For 9 crystals of space group Cmmm that contain silicon, the lattice parameter b, mean nearest-neighbour distance and band gap were calculated with vdW-DF-cx using SIESTA, and the results are given in the following table.

| crystal | b (Å) | mean nearest-neighbour distance (Å) | band gap (eV) |
|---|---|---|---|
| SnSiO4 | 6.4787 | 1.85 | 1.5 |
| ZrSiO4 | 6.5681 | 1.86 | 1.3 |
| TiSiO4 | 6.3106 | 1.84 | 1.1 |
| TiVSi2 | 4.2168 | 2.52 | 0.0 |
| HfTiSi2 | 4.4737 | 2.64 | 0.0 |
| TiNbSi2 | 4.5074 | 2.58 | 0.0 |
| ZrTiSi2 | 4.4982 | 2.64 | 0.0 |
| TiTaSi2 | 4.5232 | 2.58 | 0.0 |
| ZrSi | 4.7160 | 2.75 | 0.0 |

The table showed a tendency for the lattice parameter b to be larger in crystals where the band gap was larger. This tendency did not hold for SnSiO4 and ZrSiO4. Although SnSiO4 had the larger band gap (1.5 eV against 1.3 eV), its lattice parameter b of 6.4787 Å was smaller than the 6.5681 Å of ZrSiO4. The lattice parameter b increased steadily along the series TiVSi2 4.2168 Å, TiNbSi2 4.5074 Å, TiTaSi2 4.5232 Å, in which a single element was replaced by the one below it in the same group. For the 3 crystals in the table that contain oxygen, the lattice parameter b averaged 6.4525 Å. The remaining crystals averaged 4.4892 Å. No crystal in the table exceeded ZrSiO4 in lattice parameter b (6.5681 Å), and none fell below TiVSi2 (4.2168 Å).